**Distance to the site's neighbours, substitution energy and change in volume per atom of lead-doped crystals**

Here we compare 8 lead-doped crystals. For each one the table gives the distance to the site's neighbours, substitution energy and change in volume per atom. The values come from PET-OMAD-S calculations in UPET 0.3.1.

```
crystal    crystal structure                                                               defect  mean distance to neighbours (Å)  substitution energy (eV)  change in volume (%)
La5Sb3              P6_3/mcm                                           Pb-doped, cell of 32 atoms                           3.4922                      1.11                   0.4
Ta6In5              P6_3/mmc                                           Pb-doped, cell of 44 atoms                           2.9789                      0.91                   0.2
Cu3HgC                  R-3m                                           Pb-doped, cell of 35 atoms                           2.9028                      0.49                   1.4
PdBi               NiAs type                                           Pb-doped, cell of 32 atoms                           2.8378                      0.16                  -0.1
Al4BSbAs4                 Cm                                           Pb-doped, cell of 30 atoms                           2.7575                      1.50                   2.0
GaCuS2                 I-42d                                           Pb-doped, cell of 32 atoms                           2.7255                      1.98                   4.8
GaInAsP                P-4m2  Pb-doped, +1.5% biaxial strain in the (001) plane, cell of 32 atoms                           2.6855                      1.37                   1.5
AlGeP                   P3m1                                           Pb-doped, cell of 24 atoms                           2.6138                      1.12                   2.7
```

The substitution energy of Pb-doped GaCuS2 is 1.98 eV. This is the highest value here. The lowest value belongs to Pb-doped PdBi, at 0.16 eV. The table shows a trend. The change in volume per atom is usually larger in crystals whose substitution energy is higher. An exception is Pb-doped La5Sb3 against Pb-doped Cu3HgC. Its substitution energy is higher (1.11 eV against 0.49 eV), yet its change in volume per atom is smaller (0.4 % against 1.4 %). A similar substitution energy does not mean a similar change in volume per atom. Pb-doped La5Sb3 has 1.11 eV and Pb-doped AlGeP has 1.12 eV, but the change in volume per atom is 0.4 % for Pb-doped La5Sb3 and 2.7 % for Pb-doped AlGeP.

All defects here are neutral, and we take their energies for atoms exchanged with the pure elements.